Below are 7 point defects in crystals that contain tungsten. For each one, CP2K 2026.2 calculations at the PBE level give the maximum gap near the Fermi level and maximum atomic spin moment shown. The crystal structures were relaxed with r2SCAN before these calculations.

\begin{tabular}{lrrrr}
\hline
crystal & crystal structure & defect & max. gap near the Fermi level (eV) & max. spin moment of an atom (μB) \\
\hline
K2WO4 & C2/m & W vacancy, cell of 27 atoms & 2.1 & 1.6 \\
WMoO6 & P4cc & N-doped, cell of 32 atoms & 0.4 & 0.7 \\
GaCuW2O8 & P2 & 12.5\% N & 1.3 & 0.7 \\
Zn6WTeN8 & Pm & 6.25\% C & 0.9 & 0.5 \\
Cu2WP2Cl2 & – & Ta-doped, sheet, cell of 28 atoms & 0.5 & 0.4 \\
WMoSe2S2 & – & Bi-doped, sheet, cell of 36 atoms & 1.2 & 0.3 \\
WSeS & – & 14.3\% Bi, sheet & 1.5 & 0.2 \\
\hline
\end{tabular}

This set of crystals shows no clear link between maximum gap near the Fermi level and maximum atomic spin moment. The maximum gap near the Fermi level is largest for the W vacancy in K2WO4, at 2.1 eV, and smallest for N-doped WMoO6, at 0.4 eV.